All values in the table come from HSE06 calculations in VASP 6.6.1, and they cover the mean nearest-neighbour distance and formation energy of 8 crystals that contain gallium.

```
crystal            structure  mean nearest-neighbour distance (Å)  formation energy (eV/atom)
GaIn3As4               Pm-3m                               2.8004                     −0.0551
Ga4SiGeSe2               I-4                               2.4423                     −0.3285
MgGa2SiAs4              Aem2                               2.4059                     −0.4041
GaInCdTe4                I-4                               2.6964                     −0.4982
LiGaHg2Te4               I-4                               2.7009                     −0.5103
Ga2TeSe2                  P1                               2.4322                     −0.6010
GaSiO3                 P-31m                               1.8005                     −2.4056
YGaO3       cubic perovskite                               2.0535                     −2.6116
```

In terms of formation energy, the range runs from −2.6116 eV/atom for YGaO3 up to −0.0551 eV/atom for GaIn3As4. Where the mean nearest-neighbour distance is larger, the formation energy tends to be higher too. LiGaHg2Te4 doesn't follow this. Its mean nearest-neighbour distance is larger than that of Ga4SiGeSe2 (2.7009 Å against 2.4423 Å), yet its formation energy, −0.5103 eV/atom, is lower than the −0.3285 eV/atom of Ga4SiGeSe2.